With r2SCAN+D3(BJ) in GPAW, the effective hole mass and effective electron mass were calculated for 7 crystals that contain gallium. The results are listed in the table. Before these calculations, the structures had been relaxed with PBE+D3(BJ). The mean atomic mass is fixed by the formula. It is not obtained from the calculations.

| crystal | structure | hole mass (mₑ) | mean atomic mass (u) | electron mass (mₑ) |
|---|---|---|---|---|
| GaInS2 | P-6m2 | 0.411 | 62 | 0.2 |
| GaSe | P-6m2 | 0.267 | 74 | 0.1 |
| GaInS2 | R3m | 0.351 | 62 | 0.2 |
| GaInSe2 | Pm | 0.222 | 86 | 0.1 |
| Ga4TeSe2S | P3m1 | 0.281 | 75 | 0.2 |
| Ga4TeSeS2 | P3m1 | 0.270 | 69 | 0.2 |
| Ga2SeS | P-6m2 | 0.344 | 63 | 0.2 |

The effective hole mass ranges from 0.222 mₑ for GaInSe2 to 0.411 mₑ for GaInS2 (P-6m2). In most cases, a larger effective hole mass goes with a lower mean atomic mass. Exceptions may occur. Ga4TeSe2S is an exception. Its effective hole mass is larger than that of GaSe (0.281 mₑ against 0.267 mₑ). Yet its mean atomic mass, 75 u, is higher than that of GaSe, 74 u.